For 13 crystals that contain hafnium, we calculated the density and volume per atom with LDA, using Quantum ESPRESSO. The results are collected in the following table. Unlike the other columns, the mean atomic mass is simply worked out from the formula.

| crystal | mean atomic mass (u) | density (g/cm³) | volume per atom (Å³) |
|---|---|---|---|
| HfGeTe (P4/nmm) | 126.2 | 10.36 | 20.2 |
| HfTiB4 (Pmmm) | 44.9 | 8.36 | 8.9 |
| HfSi2C3 (P3m1) | 45.1 | 6.34 | 11.8 |
| La2ScHf (Pmm2) | 125.3 | 7.91 | 26.3 |
| Sr2ZrHfS6 (I4/m) | 63.7 | 4.74 | 22.3 |
| ZrHfO4 (I4_1/a) | 55.6 | 8.64 | 10.7 |
| HfSiC2 (P3m1) | 57.6 | 7.55 | 12.7 |
| ZrHfTi2O8 (Pm) | 41.1 | 3.73 | 18.3 |
| HfCoBi (half-Heusler) | 148.8 | 13.43 | 18.4 |
| HfO2 (CdI2 type) | 70.2 | 8.71 | 13.4 |
| Hf2PC (R-3m) | 100.0 | 11.50 | 14.4 |
| HfO2 (rutile) | 70.2 | 9.61 | 12.1 |
| HfGaPd2 (Heusler) | 115.3 | 12.35 | 15.5 |

On the whole, a higher mean atomic mass tends to come with a higher density. An exception: Sr2ZrHfS6 has a mean atomic mass of 63.7 u and HfTiB4 one of 44.9 u, so the mean atomic mass of Sr2ZrHfS6 is higher. Even so, the density of Sr2ZrHfS6 (4.74 g/cm³) is lower than that of HfTiB4 (8.36 g/cm³). For Sr2ZrHfS6 the atoms are heavier than for HfTiB4, yet the density is lower. The volume per atom explains this: 22.3 Å³ for Sr2ZrHfS6 against 8.9 Å³ for HfTiB4. Density is mass over volume per atom, so the larger volume wins. Compare La2ScHf with HfO2 (rutile) as well: with 125.3 u against 70.2 u, La2ScHf has the higher mean atomic mass, but with 7.91 g/cm³ against 9.61 g/cm³, its density is lower. More room per atom makes La2ScHf the less dense of the two. Its volume per atom is 26.3 Å³, while that of HfO2 (rutile) is 12.1 Å³, and this more than offsets the heavier atoms of La2ScHf. Of all crystals here, ZrHfTi2O8 comes out with the lowest density, 3.73 g/cm³. At the other end is HfCoBi, with 13.43 g/cm³. If you take only the 3 crystals that contain zirconium, the mean density is 5.70 g/cm³, compared with 9.61 g/cm³ for the rest.